## Defect formation energy and maximum shift of a host atom of silicon vacancies

We report the defect formation energy and maximum shift of a host atom of 8 silicon vacancies, calculated at the PBEsol level with the unnamed code.

| crystal | crystal structure | defect | defect formation energy (eV) | max. shift of a host atom (Å) |
|---|---|---|---|---|
| Mg2Pd3Si | R-3m | Si vacancy, cell of 23 atoms | 2.7 | 0.07 |
| Ni2Pt2Si3Ge | Pm | Si vacancy (next to 4 Ni, 2 Pt and 2 Si), cell of 31 atoms | 1.8 | 0.13 |
| Co3NiSi3Ge | R3 | Si vacancy, cell of 31 atoms | 1.4 | 0.14 |
| LaPt3Si | P4mm | Si vacancy, cell of 29 atoms | 2.8 | 0.20 |
| Pd2Si | Pnma | Si vacancy, cell of 23 atoms | 0.1 | 0.24 |
| Hf4Ti3IrSi8 | Pm | Si vacancy (site 6 of 8), cell of 31 atoms | 1.7 | 0.24 |
| Ti2WMoSi4 | Pmm2 | Si vacancy (next to 2 Mo, 6 Si, 2 Ti and 2 W), cell of 31 atoms | 3.0 | 0.25 |
| Si2Te | – | Si vacancy (next to 2 Si and 2 Te), sheet, cell of 23 atoms | 0.8 | 1.60 |

Here the defect formation energy and the maximum shift of a host atom appear largely unrelated. Among these crystals, the Si vacancy in Si2Te has the largest maximum shift of a host atom (1.60 Å) and the Si vacancy in Mg2Pd3Si the smallest (0.07 Å). Defect energies are for neutral defects, with atoms exchanged with the pure elements.